The table lists 13 crystals with the bcc structure with their lattice parameter a, elastic constant C12 and elastic constant C11, calculated with MACE-MPA-0 in MACE.

```
crystal   a (Å)  C12 (GPa)  C11 (GPa)
Ag       3.3176       81.3         76
V        2.9794      142.4        271
Au       3.3146      142.8        133
In       3.8031       33.8         32
Rb       5.6128        5.3          9
Nb       3.3170      120.2        233
Co       2.8102      209.2        196
Cr       2.8652       71.7        462
Ti       3.2391       94.9         71
Cu       2.8935      131.5        117
Ru       3.0694      347.1         16
Sc       3.6618       51.8         29
Fe       2.8766      160.6        292
```

As a rule, the elastic constant C11 falls as the lattice parameter a rises in this table. An exception is Ag: its lattice parameter a is larger than that of Ru (3.3176 Å against 3.0694 Å), yet its elastic constant C11 is higher (76 GPa against 16 GPa). An exception is also observed between Nb and Cu. With lattice parameter a values of 3.3170 Å and 2.8935 Å, the larger lattice parameter a belongs to Nb. However, the elastic constant C11 of Nb (233 GPa) is higher than that of Cu (117 GPa). For Co and Cr, the lattice parameters a nearly coincide at 2.8102 Å and 2.8652 Å, whereas the elastic constant C11 is 196 GPa for Co and 462 GPa for Cr. Rb has the largest lattice parameter a (5.6128 Å) and Co the smallest lattice parameter a (2.8102 Å).